Table of outward shift of the neighbours, defect formation energy, maximum shift of a host atom and maximum gap near the Fermi level for point defects in crystals that contain nitrogen

The table lists 20 point defects in crystals that contain nitrogen with their outward shift of the neighbours, defect formation energy, maximum shift of a host atom and maximum gap near the Fermi level. All values were calculated with PBE in VASP 6.6.1.

| crystal | crystal structure | defect | mean outward shift of neighbours (Å) | defect formation energy (eV) | max. shift of a host atom (Å) | max. gap near the Fermi level (eV) |
|---|---|---|---|---|---|---|
| Al2GaN3 | Cm | Al-on-Ga antisite (site 1 of 2), cell of 36 atoms | -0.054 | -1.9 | 0.062 | 3.264 |
| Mg2SiGeN4 | Pc | Mg-on-Ge antisite, cell of 32 atoms | 0.155 | 2.9 | 0.182 | 3.130 |
| AlN | wurtzite | N vacancy, cell of 47 atoms | -0.016 | 3.1 | 0.082 | 2.862 |
| GaAlN2 | P3m1 | Al-on-Ga antisite (site 1 of 2), cell of 32 atoms | -0.049 | -1.9 | 0.062 | 2.730 |
| Si2GeN4 | P2_1/m | Ge vacancy, cell of 27 atoms | 0.090 | 8.8 | 0.147 | 2.679 |
| Si3Ge3N8 | R-3m | Ge vacancy (4-fold site), cell of 27 atoms | 0.169 | 7.6 | 0.191 | 2.157 |
| Al2GaInN4 | P222_1 | Ga-on-Al antisite (site 2 of 2), cell of 32 atoms | 0.054 | 1.9 | 0.055 | 1.734 |
| Si3GeSn2N8 | C2 | Ge-on-Sn antisite, cell of 28 atoms | -0.154 | -0.7 | 0.165 | 1.604 |
| Al3In2N5 | R-3m | N vacancy (site 1 of 3), cell of 39 atoms | 0.025 | 2.6 | 0.120 | 1.406 |
| AlGaIn2N4 | I-42m | N vacancy, cell of 31 atoms | -0.005 | 2.3 | 0.188 | 1.277 |
| Si5GeN8 | I-4 | N vacancy (next to 3 Si), cell of 27 atoms | -0.046 | 5.0 | 0.169 | 1.168 |
| ScInN2 | R-3m | Sc-on-In antisite, cell of 32 atoms | -0.041 | -4.2 | 0.060 | 1.080 |
| Ge3N4 | Fd-3m | Ge vacancy (4-fold site), cell of 27 atoms | 0.293 | 7.5 | 0.303 | 1.079 |
| YSc2GaN4 | R3m | Y vacancy, cell of 31 atoms | 0.120 | 7.4 | 0.139 | 0.880 |
| Ga3NO3 | R-3m | N vacancy, cell of 27 atoms | -0.004 | 3.1 | 0.104 | 0.851 |
| GaInN2 | P3m1 | N vacancy (site 1 of 6), cell of 35 atoms | 0.026 | 2.2 | 0.321 | 0.580 |
| Sc4AlN5 | C2/m | N vacancy (next to 2 Al and 4 Sc), cell of 29 atoms | 0.081 | 3.0 | 0.121 | 0.526 |
| Sc2AlN3 | I4/mmm | Al-on-Sc antisite, cell of 30 atoms | -0.070 | 1.6 | 0.082 | 0.484 |
| Sc2AlGaN4 | P4/mmm | Al-on-Sc antisite, cell of 32 atoms | -0.084 | 1.2 | 0.144 | 0.224 |
| NaFeN | Cmc2_1 | Na vacancy, −1% biaxial strain in the (10-10) plane, cell of 23 atoms | 0.021 | 0.7 | 0.039 | 0.212 |

Crystals with a higher defect formation energy tend to have a larger outward shift of the neighbours as well. The rule is not strict. Compare the N vacancy in Si5GeN8 and the Ga-on-Al antisite in Al2GaInN4. The defect formation energy of the N vacancy in Si5GeN8 is higher, at 5.0 eV against 1.9 eV. Yet its outward shift of the neighbours is smaller: -0.046 Å against 0.054 Å. Of all entries, the Ge vacancy in Ge3N4 has the largest outward shift of the neighbours (0.293 Å). At the other end stands the Ge-on-Sn antisite in Si3GeSn2N8, with -0.154 Å. Here the defects carry no charge. Their energies are referenced to the pure elements, with which atoms are exchanged.